## Calculated band gaps of crystals that contain lanthanum

Calculations with r2SCAN+rVV10 in the unnamed plane-wave code yielded the band gaps of 12 crystals that contain lanthanum, which are listed below. Prior to these calculations, the geometries were relaxed with r2SCAN. The mean atomic mass is not a calculated quantity but follows directly from the chemical formula.

```
crystal	structure	mean atomic mass (u)	band gap (eV)
La2MgIn9	P-3m1	111	0.00
LaNbAlPbO6	F-43m	56	0.00
LaNi2P2	I4/mmm	64	0.00
La2MnGaO6	R-3	50	0.00
LaMnO3	R-3c	48	0.00
LaMnBiO	P4/nmm	105	0.63
LaMnSbO	P4/nmm	83	0.72
LaMnPO	P4/nmm	60	0.96
LaMnAsO	P4/nmm	71	1.01
LaScFeBiO6	R3	54	1.86
KLaHf2O6	Amm2	63	4.08
LaGaO3	R-3c	51	4.43
```

The mean atomic mass and the band gap appear to be unrelated in this table. The series LaMnPO 0.96 eV, LaMnAsO 1.01 eV, LaMnSbO 0.72 eV, LaMnBiO 0.63 eV shows no monotonic trend in the band gap down the group. For LaNi2P2 and KLaHf2O6, the mean atomic mass is almost equal (64 u and 63 u), but the band gap is 0.00 eV and 4.08 eV, respectively.